Crystals that contain tin, mean nearest-neighbour distance, Young's modulus and formation energy

Calculated values of the mean nearest-neighbour distance, Young's modulus and formation energy follow for 13 crystals that contain tin. The method is PET-MAD-S 1.6, and the program is UPET 0.3.1.

\begin{tabular}{lrrr}
\hline
crystal & mean nearest-neighbour distance (Å) & Young's modulus (GPa) & formation energy (eV/atom) \\
\hline
AlMo6Sn (Pm-3) & 2.5268 & 292.8 & -0.10 \\
SiSnC2 (P3m1) & 1.9819 & 290.9 & 0.37 \\
Si2Ge3SnN8 (C2) & 1.7771 & 275.7 & -0.40 \\
Sc3SnC (Pm-3m) & 2.4478 & 178.7 & -0.92 \\
Si2GeSn2C3 (Cm) & 1.9092 & 122.9 & 0.58 \\
Hf2GeSnC2 (Imm2) & 2.2561 & 101.3 & -0.02 \\
GeSn2S3 (P-3m1) & 2.8253 & 80.8 & -0.33 \\
Cd2SnF6 (Cmcm) & 2.3669 & 75.1 & -2.44 \\
Si7Sn9 (Pm) & 2.5383 & 73.1 & 0.18 \\
InCuAg5Sn (Pm) & 2.8753 & 65.9 & 0.03 \\
AuPtSn8 (C222) & 2.8201 & 58.3 & -0.10 \\
SnPb3Te2Se2 (I4/mmm) & 3.1571 & 52.5 & -0.50 \\
Cs4TiSnCl12 (P4/mmm) & 2.6816 & 15.4 & -1.99 \\
\hline
\end{tabular}

A higher Young's modulus generally goes with a smaller mean nearest-neighbour distance. Compare AlMo6Sn with Si2GeSn2C3: the Young's modulus is 292.8 GPa and 122.9 GPa, so AlMo6Sn has the higher Young's modulus. The mean nearest-neighbour distance of AlMo6Sn (2.5268 Å) is nevertheless larger than that of Si2GeSn2C3 (1.9092 Å).

InCuAg5Sn and Cs4TiSnCl12 deviate too: the higher Young's modulus belongs to InCuAg5Sn (65.9 GPa, against 15.4 GPa for Cs4TiSnCl12), but so does the larger mean nearest-neighbour distance (2.8753 Å, against 2.6816 Å). In the table, AlMo6Sn has the highest Young's modulus, at 292.8 GPa, and Cs4TiSnCl12 has the lowest Young's modulus, at 15.4 GPa. Of the crystals in the table, 4 contain silicon. Their mean Young's modulus is 190.6 GPa, against 102.3 GPa for the remaining ones.